### Computed gap between filled and empty levels and maximum shift of a host atom of oxygen interstitials

The table lists gap between filled and empty levels and maximum shift of a host atom for 11 oxygen interstitials. I calculated all values with PBEsol in Quantum ESPRESSO 7.5.

| crystal | crystal structure | defect | gap between filled and empty levels (eV) | max. shift of a host atom (Å) |
|---|---|---|---|---|
| ScNiSb | half-Heusler | O interstitial, cell of 25 atoms | 0.196 | 0.5 |
| CaF2 | fluorite | O interstitial, cell of 49 atoms | 0.819 | 0.1 |
| GaAlP2 | R3m | O interstitial, +4.5% biaxial strain in the (0001) plane, cell of 29 atoms | 0.826 | 0.5 |
| Ga3InP4 | P-43m | O interstitial, cell of 33 atoms | 1.153 | 0.4 |
| Ge2SiN4 | R3m | O interstitial, cell of 29 atoms | 1.243 | 0.5 |
| Cr2O3 | R-3c | O interstitial, cell of 41 atoms | 1.256 | 0.7 |
| GeO2 | Pbcn | O interstitial, cell of 25 atoms | 1.631 | 0.5 |
| CaBrF | P4/nmm | O interstitial, cell of 25 atoms | 2.438 | 0.6 |
| ZnF2 | P4_2/mnm | O interstitial, cell of 25 atoms | 3.180 | 1.4 |
| SiGeN2O | Cm | O interstitial, cell of 31 atoms | 3.581 | 0.5 |
| ZrHfO4 | I4_1/a | O interstitial, cell of 25 atoms | 4.040 | 0.7 |

Crystals with a larger gap between filled and empty levels mostly have a larger maximum shift of a host atom too. One exception: the O interstitial in SiGeN2O has a larger gap between filled and empty levels than the O interstitial in Cr2O3, 3.581 eV against 1.256 eV, but its maximum shift of a host atom is smaller, 0.5 Å against 0.7 Å.

I see one more departure in the O interstitial in Ga3InP4 and the O interstitial in ScNiSb. Although the O interstitial in Ga3InP4 has the larger gap between filled and empty levels at 1.153 eV (the O interstitial in ScNiSb: 0.196 eV), the maximum shift of a host atom of the O interstitial in Ga3InP4 is smaller, at 0.4 Å compared with 0.5 Å for the O interstitial in ScNiSb. The gap between filled and empty levels ranges from 0.196 eV for the O interstitial in ScNiSb to 4.040 eV for the O interstitial in ZrHfO4. The 4 crystals that contain oxygen have a mean gap between filled and empty levels of 2.627 eV. The others average 1.408 eV.